We report here the lattice parameter a, lattice parameter b, formation energy and density of 7 crystals of space group P2_1/m that contain platinum, as calculated at the PET-OMAD-S level in UPET.

```
crystal  a (Å)   b (Å)  formation energy (eV/atom)  density (g/cm³)
PdPtTe2  6.796  3.9681                      −0.275           10.418
Pt2TeS   6.576  3.7907                      −0.291           11.283
TiPtSi2  5.491  3.7230                      −0.637            8.131
Pt2SiGe  5.663  3.6401                      −0.625           13.130
PtIrSi2  5.404  3.5646                      −0.773           12.701
PdPtSi2  5.550  3.5495                      −0.690           10.092
Cu2Pt    4.451  2.6854                      −0.118           14.029
```

Crystals with a larger lattice parameter b generally have a larger lattice parameter a as well. The comparison of TiPtSi2 with Pt2SiGe runs counter to this trend. Although TiPtSi2 has the larger lattice parameter b of the two (3.7230 Å against 3.6401 Å), its lattice parameter a is smaller (5.491 Å against 5.663 Å). At 6.796 Å, the lattice parameter a of PdPtTe2 is the largest in the set. The smallest value, 4.451 Å, belongs to Cu2Pt.